Densities for a set of crystals that contain titanium

Using VASP 6.6.1 with LDA, I obtained densities for 15 crystals that contain titanium. These are listed in the table. I derived the mean atomic mass from each formula. It is not a calculated result.

\begin{tabular}{lrrr}
\hline
crystal & structure & mean atomic mass (u) & density (g/cm³) \\
\hline
Li3Ti & Cu3Au type & 17 & 1.7 \\
TiO & P4/mmm & 32 & 3.5 \\
SrTiO3 & cubic perovskite & 37 & 5.3 \\
MgTi2 & P6/mmm & 40 & 3.9 \\
Ti3Si & Fm-3m & 43 & 4.9 \\
Ti5Si & R32 & 45 & 4.9 \\
Ti3Zn & Cu3Au type & 52 & 5.8 \\
TiAs & P6\_3/mmc & 61 & 6.2 \\
Ti2Ag & I4/mmm & 68 & 7.0 \\
Ti2Sn & P6\_3/mmc & 71 & 6.9 \\
Sr2Ti & CdI2 type & 74 & 3.8 \\
TiTe & rock salt & 88 & 6.9 \\
TiW & Cmmm & 116 & 12.6 \\
TiHg & P4/mmm & 124 & 11.8 \\
TiAgHg2 & P4/mmm & 139 & 12.8 \\
\hline
\end{tabular}

Sorting by density shows a tendency: the crystals with a higher density mostly have a higher mean atomic mass. SrTiO3 and Sr2Ti are an exception. SrTiO3 has the higher density (5.3 g/cm³ against 3.8 g/cm³). Yet its mean atomic mass is lower, at 37 u against 74 u. I find Sr2Ti less dense than SrTiO3 despite its heavier atoms. The volume per atom explains it: 32.2 Å³ against 11.5 Å³. Density is mean atomic mass over volume per atom, so the larger volume of Sr2Ti more than offsets its heavier atoms. Of all the crystals, TiAgHg2 has the highest density, at 12.8 g/cm³, and Li3Ti has the lowest, at 1.7 g/cm³.